Data: mean nearest-neighbour distance and surface energy of films with (001) faces

12 films with (001) faces, mean nearest-neighbour distance and surface energy. All values calculated with WC in SIESTA.

```
crystal,crystal structure,film,mean nearest-neighbour distance (Å),surface energy (J/m²)
PbTe(001),rock salt,6.4 Å,3.0274,0.222
CdSb(001),Pbca,12.8 Å,2.7909,0.354
TiAl2(001),I4_1/amd,6.0 Å,2.7324,1.842
AgW2(001),Fmmm,13.9 Å,2.7056,4.180
SrSi2(001),P4_332,6.5 Å,2.6287,0.972
VNi2(001),Immm,15.0 Å,2.4754,3.396
La4Y2O9(001),C2/m,8.8 Å,2.2899,0.735
SnO2(001),rutile,8.0 Å,2.0364,2.042
MoO2(001),P4_2/mnm,4.0 Å,1.9243,1.762
WPbO4(001),I4_1/a,11.9 Å,1.9233,0.323
VO2(001),P4_2/mnm,5.4 Å,1.7935,1.319
CO2(001),P4_12_12,12.7 Å,1.3554,-0.151
```

No clear connection between mean nearest-neighbour distance and surface energy is apparent here. Although TiAl2(001) and AgW2(001) are nearly equal in mean nearest-neighbour distance, at 2.7324 Å and 2.7056 Å, their surface energy differs clearly, at 1.842 J/m² and 4.180 J/m².